# Crystals that contain copper: net spin moments per atom

For 12 crystals that contain copper, I calculated the net spin moments per atom with PBE in Quantum ESPRESSO. The results are in the table below. The mean atomic mass is simply derived from the formula and is not a calculated result.

```json
[
  {"crystal": "ZnCdCu2F8", "structure": "Cccm", "mean atomic mass (u)": 38.07, "net moment per atom (μB)": 0.17},
  {"crystal": "Cr2CuS4", "structure": "C2/m", "mean atomic mass (u)": 42.25, "net moment per atom (μB)": 0.35},
  {"crystal": "LiFe2CuO6", "structure": "R32", "mean atomic mass (u)": 27.82, "net moment per atom (μB)": 0.60},
  {"crystal": "BeCu3O4", "structure": "Cm", "mean atomic mass (u)": 32.96, "net moment per atom (μB)": 0.30},
  {"crystal": "Cu2NCl", "structure": "P4_2", "mean atomic mass (u)": 44.14, "net moment per atom (μB)": 0.22},
  {"crystal": "CuCrO2", "structure": "C2/m", "mean atomic mass (u)": 36.88, "net moment per atom (μB)": 0.00},
  {"crystal": "Nb2CoCu", "structure": "P4/mmm", "mean atomic mass (u)": 77.07, "net moment per atom (μB)": 0.00},
  {"crystal": "Li3CuF6", "structure": "Pna2_1", "mean atomic mass (u)": 19.84, "net moment per atom (μB)": 0.20},
  {"crystal": "In2Cu2O5", "structure": "P6_3/mmc", "mean atomic mass (u)": 48.53, "net moment per atom (μB)": 0.22},
  {"crystal": "Li3CuF6", "structure": "R-3", "mean atomic mass (u)": 19.84, "net moment per atom (μB)": 0.20},
  {"crystal": "CoCu2", "structure": "I4/mmm", "mean atomic mass (u)": 62.01, "net moment per atom (μB)": 0.56},
  {"crystal": "Mg2Zn2CdCuO6", "structure": "Cm", "mean atomic mass (u)": 37.61, "net moment per atom (μB)": 0.08}
]
```

There is no evident connection between the mean atomic mass and the net spin moment per atom among these crystals.